## Crystals of space group P-62m that contain nitrogen: lattice parameter c, volume per atom and band gap

Below are the lattice parameter c, volume per atom and band gap of 6 crystals of space group P-62m that contain nitrogen. None of these values is measured: each was calculated with LDA, using CP2K 2026.2. As is usual for LDA, the volumes are likely to be a little too small and the densities correspondingly a little too large.

```
crystal  c (Å)  volume per atom (Å³)  band gap (eV)
InBN2     6.05                 11.93          0.921
B6SbN5    6.62                 10.51          0.000
B6PN5     6.62                  9.80          0.945
InB5N6    6.35                  9.78          3.155
GaB5N6    6.41                  9.43          3.735
AlB5N6    6.37                  9.27          3.720
```

The band gap and the lattice parameter c do not appear to be related in any clear way for these crystals. The lattice parameter c does not change in one direction along the series AlB5N6 6.37 Å, GaB5N6 6.41 Å, InB5N6 6.35 Å, even though only one element is replaced down its group.